Crystals of space group Pm that contain nitrogen: calculated effective electron mass, lattice parameter b and density

For 17 crystals of space group Pm that contain nitrogen, the effective electron mass, lattice parameter b and density were determined by calculation. The method was PBE and the code was Quantum ESPRESSO.

```json
[
  {"crystal": "Si2GeN4", "electron mass (mₑ)": 0.400, "b (Å)": 2.99, "density (g/cm³)": 3.879},
  {"crystal": "Si3Ge3N8", "electron mass (mₑ)": 0.362, "b (Å)": 3.02, "density (g/cm³)": 4.220},
  {"crystal": "Al2GaBN4", "electron mass (mₑ)": 0.327, "b (Å)": 3.03, "density (g/cm³)": 4.068},
  {"crystal": "HfSi4GeN8", "electron mass (mₑ)": 0.629, "b (Å)": 3.04, "density (g/cm³)": 4.690},
  {"crystal": "Al2InBN4", "electron mass (mₑ)": 0.281, "b (Å)": 3.13, "density (g/cm³)": 4.579},
  {"crystal": "Hf3Si3N8", "electron mass (mₑ)": 0.599, "b (Å)": 3.18, "density (g/cm³)": 6.416},
  {"crystal": "SiGe3Sn2N8", "electron mass (mₑ)": 0.220, "b (Å)": 3.19, "density (g/cm³)": 5.182},
  {"crystal": "Ga3AlN4", "electron mass (mₑ)": 0.199, "b (Å)": 3.20, "density (g/cm³)": 5.281},
  {"crystal": "Ga3InN4", "electron mass (mₑ)": 0.104, "b (Å)": 3.30, "density (g/cm³)": 6.184},
  {"crystal": "Sc2AlGaN4", "electron mass (mₑ)": 0.342, "b (Å)": 3.35, "density (g/cm³)": 3.953},
  {"crystal": "AlGaIn2N4", "electron mass (mₑ)": 0.104, "b (Å)": 3.36, "density (g/cm³)": 5.887},
  {"crystal": "YAl2InN4", "electron mass (mₑ)": 0.207, "b (Å)": 3.38, "density (g/cm³)": 4.840},
  {"crystal": "Hf2GeN4", "electron mass (mₑ)": 0.399, "b (Å)": 3.40, "density (g/cm³)": 7.394},
  {"crystal": "YScAl2N4", "electron mass (mₑ)": 0.281, "b (Å)": 3.41, "density (g/cm³)": 3.753},
  {"crystal": "LaLuY2N3F3", "electron mass (mₑ)": 0.887, "b (Å)": 3.64, "density (g/cm³)": 6.253},
  {"crystal": "Al2Ga6P7N", "electron mass (mₑ)": 0.152, "b (Å)": 3.82, "density (g/cm³)": 3.738},
  {"crystal": "K2PH4N", "electron mass (mₑ)": 0.436, "b (Å)": 4.32, "density (g/cm³)": 1.409}
]
```

Comparing Hf3Si3N8 with Ga3AlN4, the lattice parameter b is almost unchanged (3.18 Å and 3.20 Å), yet the effective electron mass separates them clearly, with 0.599 mₑ and 0.199 mₑ. No clear relationship between the lattice parameter b and the effective electron mass emerges from this table. The 3 crystals that contain hafnium have a mean effective electron mass of 0.542 mₑ, compared with 0.307 mₑ for the remainder.